**Calculated Fermi velocity and density of states near the Fermi level of crystals of two elements**

The table lists the Fermi velocity and density of states near the Fermi level of 6 crystals of two elements, calculated with revPBE in Elk. All structures had first been relaxed, using LDA. Mean atomic masses are taken from the formulas, not from the calculations.

| crystal | mean Fermi velocity (×10⁵ m/s) | DOS within 0.2 eV of the Fermi level (states/eV per atom) | mean atomic mass (u) |
|---|---|---|---|
| WN (rock salt) | 8.598 | 0.61 | 98.9 |
| WN (wurtzite) | 4.087 | 0.65 | 98.9 |
| WN (WC type) | 7.457 | 0.48 | 98.9 |
| InTe (rock salt) | 10.575 | 0.43 | 121.2 |
| WN (NiAs type) | 8.351 | 0.38 | 98.9 |
| CuO (P4_2/mmc) | 2.946 | 0.56 | 39.8 |

The Fermi velocity ranges from 2.946 ×10⁵ m/s for CuO to 10.575 ×10⁵ m/s for InTe. As a rule, where the Fermi velocity is higher, the mean atomic mass is higher too.